# Table: defect formation energy and density of states near the Fermi level for point defects in crystals that contain tantalum

We look at 9 point defects in crystals that contain tantalum in this table. The columns hold the defect formation energy and density of states near the Fermi level. Every value was calculated with GPAW using r2SCAN.

```
crystal	crystal structure	defect	defect formation energy (eV)	DOS within 0.4 eV of the Fermi level (states/eV per atom)
HfTaC2	R-3m	Ta vacancy, cell of 31 atoms	5.61	0.19
ZrTa2C3	Immm	Zr vacancy, cell of 29 atoms	5.31	0.23
TiTaNbC3	I4mm	Ti vacancy, cell of 29 atoms	5.84	0.26
TaBiSN2	P-6m2	Bi vacancy, cell of 29 atoms	1.75	0.29
Ta4GaSe8	F-43m	Ga-on-Se antisite (3-fold site), cell of 26 atoms	2.91	0.30
TaNbN2	P-3m1	Nb vacancy, cell of 35 atoms	2.69	0.32
Ta3NbSiC3	Immm	C vacancy (next to 2 Nb and 4 Ta), cell of 31 atoms	0.65	0.43
TaMoC2	P-6m2	H interstitial, cell of 37 atoms	-0.28	0.46
Ti3TaSi4	Pmmm	Si-on-Ti antisite (site 2 of 3), cell of 32 atoms	1.65	0.51
```

Now compare defect formation energy and density of states near the Fermi level. Crystals with a higher defect formation energy mostly have a lower density of states near the Fermi level. This is a tendency, not a strict rule. Here is a case that breaks the rule. The Ti vacancy in TiTaNbC3 has a defect formation energy of 5.84 eV, the Ta vacancy in HfTaC2 one of 5.61 eV. So the defect formation energy is higher for the Ti vacancy in TiTaNbC3. Its density of states near the Fermi level is 0.26 states/eV per atom, though, and that is higher than 0.19 states/eV per atom for the Ta vacancy in HfTaC2.